# Crystals that contain titanium, calculated formation energy, mean nearest-neighbour distance and density

The table lists the formation energy, mean nearest-neighbour distance and density of 13 crystals that contain titanium, as calculated with vdW-DF-C09 in SIESTA 5.4.2.

```
crystal               formation energy (eV/atom)  mean nearest-neighbour distance (Å)  density (g/cm³)
TiSO (Cmmm)                               -2.441                                 2.10            3.793
TiO2 (Pa-3)                               -3.298                                 1.98            4.645
Ti4Si3Ge (R3)                             -0.560                                 2.60            4.718
TiC (rock salt)                           -1.030                                 2.15            4.974
ZrTiSi2 (Pmn2_1)                          -0.909                                 2.54            5.034
Sr2ZrTiO6 (P4mm)                          -3.599                                 2.09            5.211
Ti2FeTe3Se (Cm)                           -0.590                                 2.61            6.659
ZrTiGe2 (Pmn2_1)                          -0.753                                 2.64            6.848
TiAl8Co4NiPt2 (Imm2)                      -0.621                                 2.48            7.594
Ti5Ru3 (P4/mmm)                           -0.617                                 2.63            7.659
TiAlCu6 (Pmm2)                            -0.127                                 2.52            7.762
ZrTiPb2O6 (P4mm)                          -2.683                                 2.09            8.041
TiCo2Sn (Heusler)                         -0.387                                 2.61            8.637
```

The highest formation energy in the table is found for TiAlCu6 (-0.127 eV/atom), the lowest for Sr2ZrTiO6 (-3.599 eV/atom). A tendency can be seen for the mean nearest-neighbour distance to be larger in crystals whose formation energy is higher. TiAlCu6 and ZrTiGe2 go against this. Although the formation energy of TiAlCu6 (-0.127 eV/atom) is higher than that of ZrTiGe2 (-0.753 eV/atom), a smaller mean nearest-neighbour distance is obtained for TiAlCu6: 2.52 Å against 2.64 Å. Among the listed crystals, 4 contain oxygen. Their mean formation energy is -3.005 eV/atom, against -0.622 eV/atom for the others.